Table of formation energy and mean nearest-neighbour distance: crystals of two elements

Below are the formation energy and mean nearest-neighbour distance of 11 crystals of two elements, as calculated using LDA in SIESTA 5.4.2.

| crystal | formation energy (eV/atom) | mean nearest-neighbour distance (Å) |
|---|---|---|
| PbS (zinc blende) | −0.366 | 2.82 |
| FeNi (R-3m) | 0.014 | 2.44 |
| YSe (zinc blende) | −1.402 | 2.71 |
| Mg3As2 (Pn-3m) | −0.443 | 2.66 |
| YPt5 (P6/mmm) | −0.671 | 2.70 |
| SiSn (Pmma) | 0.141 | 2.50 |
| PtSe2 (CdI2 type) | −0.366 | 2.53 |
| GeTe (zinc blende) | 0.262 | 2.87 |
| MgSe (wurtzite) | −1.281 | 2.56 |
| RbBi2 (cubic Laves) | −0.372 | 3.55 |
| YRh5 (P6/mmm) | −0.261 | 2.63 |

Comparing formation energy with mean nearest-neighbour distance across the table shows no obvious pattern. PtSe2 and RbBi2 have nearly the same formation energy (−0.366 eV/atom and −0.372 eV/atom) but clearly different mean nearest-neighbour distances (2.53 Å and 3.55 Å).